We calculate the minimum direct gap, mean nearest-neighbour distance and lattice parameter c of 7 crystals of space group I-4 that contain oxygen with WC in GPAW 26.7.0 and collect the values in the table below. The formula alone fixes the mean atomic mass, so it is not a calculated result.

```json
[
  {"crystal": "BNO4", "minimum direct gap (eV)": 6.613, "mean atomic mass (u)": 15, "mean nearest-neighbour distance (Å)": 1.393, "c (Å)": 6.003},
  {"crystal": "BPO4", "minimum direct gap (eV)": 7.539, "mean atomic mass (u)": 18, "mean nearest-neighbour distance (Å)": 1.480, "c (Å)": 6.679},
  {"crystal": "BAsO4", "minimum direct gap (eV)": 4.886, "mean atomic mass (u)": 25, "mean nearest-neighbour distance (Å)": 1.513, "c (Å)": 6.808},
  {"crystal": "BSbO4", "minimum direct gap (eV)": 3.177, "mean atomic mass (u)": 33, "mean nearest-neighbour distance (Å)": 1.542, "c (Å)": 6.958},
  {"crystal": "AlPO4", "minimum direct gap (eV)": 5.827, "mean atomic mass (u)": 20, "mean nearest-neighbour distance (Å)": 1.577, "c (Å)": 7.437},
  {"crystal": "GaPO4", "minimum direct gap (eV)": 4.789, "mean atomic mass (u)": 27, "mean nearest-neighbour distance (Å)": 1.604, "c (Å)": 7.465},
  {"crystal": "SnSiO4", "minimum direct gap (eV)": 3.591, "mean atomic mass (u)": 35, "mean nearest-neighbour distance (Å)": 1.690, "c (Å)": 7.751}
]
```

BNO4 shows the smallest lattice parameter c, 6.003 Å, and SnSiO4 the largest, 7.751 Å. The crystals stand in the same order by mean nearest-neighbour distance as by lattice parameter c. BPO4 6.679 Å, AlPO4 7.437 Å, GaPO4 7.465 Å: each step moves one element down its group, and each step raises the lattice parameter c.